Computed density, Debye temperature, shear modulus and mean nearest-neighbour distance, crystals of two elements

This data set lists the density, Debye temperature, shear modulus and mean nearest-neighbour distance of 14 crystals of two elements. All values were calculated with rVV10 in the unnamed plane-wave code.

\begin{tabular}{lrrrr}
\hline
crystal & density (g/cm³) & elastic Debye temperature (K) & shear modulus (GPa) & mean nearest-neighbour distance (Å) \\
\hline
PdSe2 (Pbca) & 6.9 & 185.9 & 16.05 & 2.53 \\
CdTe (rock salt) & 6.8 & 180.2 & 18.88 & 3.08 \\
PdS2 (Pbca) & 4.8 & 271.2 & 23.25 & 2.20 \\
GeS (R3m) & 4.0 & 292.4 & 24.32 & 2.57 \\
ZrSe2 (P2\_1/c) & 5.7 & 253.1 & 27.78 & 2.70 \\
V2O5 (P-1) & 3.3 & 413.0 & 28.07 & 1.69 \\
ZrSe2 (I4\_1/amd) & 5.1 & 263.1 & 29.21 & 2.70 \\
MnAu (CsCl type) & 12.4 & 209.5 & 31.79 & 2.80 \\
VTe2 (Pa-3) & 6.4 & 274.9 & 39.56 & 2.83 \\
GeSe (rock salt) & 5.3 & 321.4 & 41.93 & 2.87 \\
GeS (rock salt) & 4.2 & 395.8 & 45.75 & 2.75 \\
MoSe2 (Pa-3) & 6.6 & 324.0 & 48.17 & 2.63 \\
Nb2O5 (C2/m) & 4.4 & 469.5 & 50.99 & 1.88 \\
Ta2O5 (C2/m) & 7.3 & 383.5 & 56.41 & 1.93 \\
\hline
\end{tabular}

Nb2O5 has the highest Debye temperature of all entries, at 469.5 K. At the other end is CdTe, with 180.2 K. As a rule, though not without exception, a higher shear modulus is accompanied by a higher Debye temperature in this set. MnAu and GeS (R3m) go against this tendency. The shear modulus of MnAu is higher (31.79 GPa compared with 24.32 GPa), but its Debye temperature, at 209.5 K, is lower than the 292.4 K of GeS (R3m).